# Calculated minimum direct gaps of crystals of space group C2

This page gathers minimum direct gaps for 9 crystals of space group C2. None of these numbers are measured. They come from PBE calculations run in ABINIT 10.8.3. Before running these calculations, we relaxed all structures with PBEsol. The mean atomic mass in the table is not a calculated result. It follows directly from the formula.

```
crystal,minimum direct gap (eV),mean atomic mass (u)
SiO2,5.75,20.0
Si3TeO8,3.90,28.3
Al2B3N5,3.85,15.6
Si3SnO8,3.61,27.6
SnC3O8,2.95,23.6
In2B3N5,2.52,33.2
WSi3O8,1.45,33.0
Zn6TeSe3S2,1.39,68.4
AlAgAs2P2,1.20,57.8
```

The largest minimum direct gap in the table belongs to SiO2 (5.75 eV). The smallest minimum direct gap belongs to AlAgAs2P2 (1.20 eV). Crystals with a higher mean atomic mass tend to have a smaller minimum direct gap, though not in every case. Not every pair follows this. For Si3TeO8 the mean atomic mass is 28.3 u and the minimum direct gap is 3.90 eV. For SnC3O8 they are 23.6 u and 2.95 eV. So the higher mean atomic mass here comes with the larger minimum direct gap. Taking only the 4 crystals that contain silicon, the mean minimum direct gap comes to 3.68 eV. The rest of the table gives 2.38 eV.